### A table of gap between filled and empty levels and maximum atomic spin moment for point defects in crystals that contain sulfur

Below you will find 8 point defects in crystals that contain sulfur. Their gap between filled and empty levels and maximum atomic spin moment were calculated with LDA, and GPAW was the program used. These calculations start from structures that had already been relaxed with r2SCAN.

| crystal | crystal structure | defect | gap between filled and empty levels (eV) | max. spin moment of an atom (μB) |
|---|---|---|---|---|
| MnGa2S4 | I-4 | Pb-doped, cell of 35 atoms | 0.440 | 4.08 |
| Cd5HgSe5S | R3 | Sb-doped, cell of 48 atoms | 0.000 | 0.18 |
| Na6AsPS8 | P-4 | As-on-S antisite (next to 1 P), cell of 32 atoms | 0.015 | 0.25 |
| MgS | wurtzite | Mg vacancy, cell of 35 atoms | 0.000 | 0.23 |
| ZnS | P6_3mc | 6.25% Sb | 0.000 | 0.21 |
| Mg2SeS | R3m | Sb-doped, cell of 28 atoms | 0.218 | 0.24 |
| SiS2 | I-42d | Li-doped, cell of 24 atoms | 0.375 | 0.26 |
| ZnCd3S4 | P-43m | Zn vacancy, cell of 31 atoms | 0.000 | 0.00 |

Next, compare maximum atomic spin moment and gap between filled and empty levels. In this table, a larger maximum atomic spin moment usually goes along with a larger gap between filled and empty levels. Exceptions do occur, such as the As-on-S antisite in Na6AsPS8 compared with Sb-doped Mg2SeS. With 0.25 μB against 0.24 μB, the As-on-S antisite in Na6AsPS8 has the larger maximum atomic spin moment, but its gap between filled and empty levels (0.015 eV) is smaller than that of Sb-doped Mg2SeS (0.218 eV).